Crystals of two elements and their computed Debye temperature and minimum optical phonon frequency

Here we have 11 crystals of two elements. Their Debye temperature and minimum optical phonon frequency were computed with r2SCAN, using the unnamed code.

| crystal | elastic Debye temperature (K) | min. optical phonon at Γ (cm⁻¹) |
|---|---|---|
| MoN (WC type) | 682.74 | 498 |
| Sc2O3 (R-3c) | 699.30 | 208 |
| GeO2 (Pbcn) | 766.61 | 199 |
| TiMo3 (P2/m) | 417.36 | 189 |
| ZrSe (NiAs type) | 388.39 | 162 |
| TaW (Cmmm) | 259.31 | 145 |
| GeO2 (P3_221) | 348.71 | 121 |
| ScTe (NiAs type) | 291.17 | 119 |
| Ta2Nb3 (R-3m) | 267.07 | 109 |
| GaAs (wurtzite) | 347.84 | 61 |
| ZnTe (R3m) | 228.99 | 31 |

The Debye temperature and the minimum optical phonon frequency move in the same direction for most of these crystals, with a higher Debye temperature generally meaning a higher minimum optical phonon frequency. Look at GaAs and TaW to see that the rule is not strict: GaAs has a higher Debye temperature (347.84 K against 259.31 K), but a lower minimum optical phonon frequency (61 cm⁻¹ against 145 cm⁻¹). Among the crystals that contain oxygen, 3 in number, the mean Debye temperature is 604.87 K. For the other crystals it is 360.36 K.